The table below lists the minimum direct gap and ionisation energy of 7 films that contain oxygen, all calculated with PBE+D3(BJ) in CP2K. The geometries used throughout were relaxed beforehand with PBE, a different method from the one used for the properties.

```
crystal         crystal structure    film  minimum direct gap (eV)  ionisation energy (eV)
LaCuSO(100)                P4/nmm   4.0 Å                     1.43                    4.29
MgZn5O6(10-10)               P31m   9.9 Å                     1.54                    6.32
SiO2(010)                      Cc   4.4 Å                     5.28                    8.26
MgSiO3(001)                  C2/m  16.7 Å                     2.53                    6.14
Mg3ZnO4(010)                 C2/m   6.0 Å                     1.37                    4.79
Lu2O3(0001)                 P-3m1  17.3 Å                     3.78                    6.46
In2O3(0001)                  R-3c   4.9 Å                     1.16                    5.68
```

Of all the entries, SiO2(010) reaches the largest minimum direct gap (5.28 eV), while In2O3(0001) has the smallest minimum direct gap (1.16 eV). Broadly, where the ionisation energy is higher, the minimum direct gap is larger too. In2O3(0001) and LaCuSO(100) run against this pattern. In2O3(0001) has the higher ionisation energy (5.68 eV vs. 4.29 eV), and still its minimum direct gap, 1.16 eV, is smaller than the 1.43 eV found for LaCuSO(100).